This table summarises the defect formation energy and density of states near the Fermi level of 13 aluminium vacancies. Each value comes from a PBEsol calculation run in VASP.

| crystal | crystal structure | defect | defect formation energy (eV) | DOS within 0.4 eV of the Fermi level (states/eV per atom) |
|---|---|---|---|---|
| TiTa4Al18W | Cmmm | Al vacancy (next to 8 Al, 2 Ta, 1 Ti and 1 W), cell of 47 atoms | 2.29 | 0.281 |
| Ti4Al3Ga | Cmmm | Al vacancy (next to 2 Al, 2 Ga and 8 Ti), cell of 31 atoms | 2.66 | 0.888 |
| Al3Cu | P-3m1 | Al vacancy (next to 9 Al and 3 Cu), cell of 35 atoms | 0.91 | 0.365 |
| Mg2AlIn | P2/m | Al vacancy, cell of 31 atoms | 0.54 | 0.396 |
| Al6CoNiCu2 | P3m1 | Al vacancy (next to 3 Cu and 3 Ni), cell of 29 atoms | 2.33 | 0.305 |
| Ti2TaAl5 | P4/mmm | Al vacancy (next to 8 Al and 4 Ti), cell of 31 atoms | 2.15 | 0.595 |
| Y2AlSi2 | Immm | Al vacancy, +1.5% biaxial strain in the (001) plane, cell of 34 atoms | 2.14 | 0.513 |
| AlCuAg | Imm2 | Al vacancy, cell of 26 atoms | 1.30 | 0.266 |
| Al5NiCu | R3m | Al vacancy (site 3 of 5), cell of 27 atoms | 0.89 | 0.409 |
| AlCo | C2/m | Al vacancy, cell of 35 atoms | 2.96 | 0.814 |
| Al3Pt2 | P-3m1 | Al vacancy (11-fold site), −0.8% biaxial strain in the (0001) plane, cell of 29 atoms | 2.83 | 0.257 |
| Al5Ni3 | C2/m | Al vacancy (next to 7 Al and 5 Ni), cell of 31 atoms | 1.30 | 0.422 |
| Ti3Al5Co4 | Pm | Al vacancy (site 2 of 5), cell of 23 atoms | 1.96 | 0.735 |

In terms of density of states near the Fermi level, the extremes are the Al vacancy in Ti4Al3Ga (0.888 states/eV per atom) and the Al vacancy in Al3Pt2 (0.257 states/eV per atom). The defect formation energy does not appear to follow the density of states near the Fermi level in any consistent way here. The 4 crystals that contain titanium have a mean density of states near the Fermi level of 0.625 states/eV per atom, compared with 0.416 states/eV per atom for the rest. Each defect is neutral, and its energy assumes that atoms are exchanged with the pure elements.